Overview of mean nearest-neighbour distances in crystals of space group Pm

This table collects calculated mean nearest-neighbour distances for 15 crystals of space group Pm, obtained with PBEsol in VASP 6.6.1. Mean atomic masses are taken from the formulas, while all other values are calculated.

| crystal | mean atomic mass (u) | mean nearest-neighbour distance (Å) |
|---|---|---|
| MgCd3Te4 | 108.99 | 2.7994 |
| GeSnSe2 | 87.32 | 2.7011 |
| ZnBe2CdO4 | 32.48 | 1.7482 |
| Zn2Hg2Te3Se | 124.21 | 2.5935 |
| InAg9AuSb | 117.03 | 2.8700 |
| ScGa3N4 | 38.77 | 1.9557 |
| Al4Ni3Pt | 59.89 | 2.4281 |
| ZrHfTa2O8 | 63.30 | 2.0625 |
| InCuAgSn | 101.24 | 2.7013 |
| Ge3SnSe2S2 | 69.83 | 2.5958 |
| MgHg3SeS3 | 100.15 | 2.5115 |
| Al2Ga5InSb2P6 | 59.17 | 2.4079 |
| NbZn2BiN4 | 61.08 | 2.0026 |
| GaAl3N4 | 25.84 | 1.8968 |
| Cs4Pb4Br11Cl | 113.74 | 3.0784 |

The largest mean nearest-neighbour distance in the table belongs to Cs4Pb4Br11Cl (3.0784 Å), the smallest to ZnBe2CdO4 (1.7482 Å). The mean atomic mass generally follows the mean nearest-neighbour distance: a larger mean nearest-neighbour distance mostly comes with a higher mean atomic mass. Against this tendency, MgCd3Te4 combines a larger mean nearest-neighbour distance than Zn2Hg2Te3Se (2.7994 Å against 2.5935 Å) with a mean atomic mass that is lower (108.99 u against 124.21 u). With 2.5935 Å and 2.5958 Å, the mean nearest-neighbour distance of Zn2Hg2Te3Se and Ge3SnSe2S2 is almost equal. Their mean atomic mass differs clearly, 124.21 u for Zn2Hg2Te3Se and 69.83 u for Ge3SnSe2S2.